Calculated density, volume per atom and maximum zone-centre phonon frequency without LO shift for crystals that contain lithium

The following values of density, volume per atom and maximum zone-centre phonon frequency without LO shift were obtained by calculation for 20 crystals that contain lithium. All calculations used SevenNet-0 as implemented in SevenNet 0.13.0.

| crystal | structure | density (g/cm³) | volume per atom (Å³) | max. phonon at Γ, no LO shift (cm⁻¹) |
|---|---|---|---|---|
| Li2ScAlO4 | P-3m1 | 2.7 | 11.42 | 895 |
| SrLiLaHf3O9 | P3m1 | 7.2 | 14.09 | 848 |
| LiNbO3 | R3c | 4.4 | 11.14 | 837 |
| LiTi2AlO6 | P4/mmm | 3.4 | 11.16 | 828 |
| LiAlPb2O6 | Pmm2 | 6.5 | 13.96 | 815 |
| Li2NbVO6 | R3 | 4.0 | 10.52 | 809 |
| Li2CS3 | C2/m | 1.8 | 18.55 | 783 |
| LiPbBO4 | I-4 | 5.6 | 12.26 | 758 |
| Li2TaNbO6 | C2 | 5.1 | 12.47 | 732 |
| Li8GePbO8 | Amm2 | 4.0 | 10.72 | 660 |
| LiSnO3 | P4mm | 4.2 | 13.71 | 654 |
| LiInSn2O6 | R3 | 6.1 | 12.43 | 596 |
| LiCoO2 | R-3m | 5.0 | 8.16 | 503 |
| LiGaS2 | R3m | 2.8 | 20.73 | 417 |
| LiAuS2 | C2/c | 5.7 | 19.63 | 335 |
| LiAg5F6 | P-3m1 | 6.5 | 14.13 | 333 |
| Li2HgSiTe4 | I-42m | 5.0 | 30.95 | 332 |
| LiLaSb2 | P4/nmm | 6.1 | 26.67 | 323 |
| Li6Ga5Cd | P3m1 | 4.4 | 15.85 | 286 |
| Li6In5Sn | P3m1 | 4.9 | 20.91 | 249 |

The highest density in the table is that of SrLiLaHf3O9, at 7.2 g/cm³, and the lowest is that of Li2CS3, at 1.8 g/cm³. In this table the density and the volume per atom show no clear relation. Density is the mean atomic mass divided by the volume per atom. With the mass in u and the volume in Å³, multiplying by 1.6605 gives the density in g/cm³. The density of Li2TaNbO6 is 5.1 g/cm³ and that of Li2HgSiTe4 is 5.0 g/cm³, almost equal. Their volume per atom, however, differs clearly: 12.47 Å³ against 30.95 Å³.